# Crystals that contain selenium: longitudinal speed of sound, mean nearest-neighbour distance and Young's modulus

In this exercise we examine 7 crystals that contain selenium. The table reports their longitudinal speed of sound, mean nearest-neighbour distance and Young's modulus, each calculated with Stillinger-Weber as implemented in LAMMPS 22 Jul 2025.

| crystal | structure | longitudinal speed of sound (km/s) | mean nearest-neighbour distance (Å) | Young's modulus (GPa) |
|---|---|---|---|---|
| Cd6TeSeS4 | P3m1 | 4.4 | 2.5529 | 85 |
| Cd4Se3S | P3m1 | 4.3 | 2.5812 | 84 |
| ZnCd3TeSe3 | Amm2 | 4.0 | 2.5637 | 74 |
| Cd5TeSe4 | I-4m2 | 3.9 | 2.6436 | 70 |
| ZnCd3Te3Se | Amm2 | 3.6 | 2.6373 | 58 |
| ZnHgTeSe | Pmm2 | 3.5 | 2.5658 | 55 |
| Cd2Hg6Te6SeS | Pm | 3.0 | 2.6845 | 44 |

The largest mean nearest-neighbour distance in the table belongs to Cd2Hg6Te6SeS (2.6845 Å), the smallest to Cd6TeSeS4 (2.5529 Å). The mean nearest-neighbour distance and the Young's modulus tend to move in opposite directions: where the mean nearest-neighbour distance is larger, the Young's modulus is mostly lower. The tendency does not hold in every case. Compare Cd5TeSe4 and ZnHgTeSe: the former has the larger mean nearest-neighbour distance (2.6436 Å against 2.5658 Å), but its Young's modulus is higher (70 GPa against 55 GPa). A comparison of ZnCd3TeSe3 and ZnHgTeSe is instructive. Their mean nearest-neighbour distances nearly coincide, at 2.5637 Å and 2.5658 Å, while their Young's moduli are 74 GPa and 55 GPa.

Whether each of these crystals can be made is not settled by calculations of this kind. Some of them exist only on paper.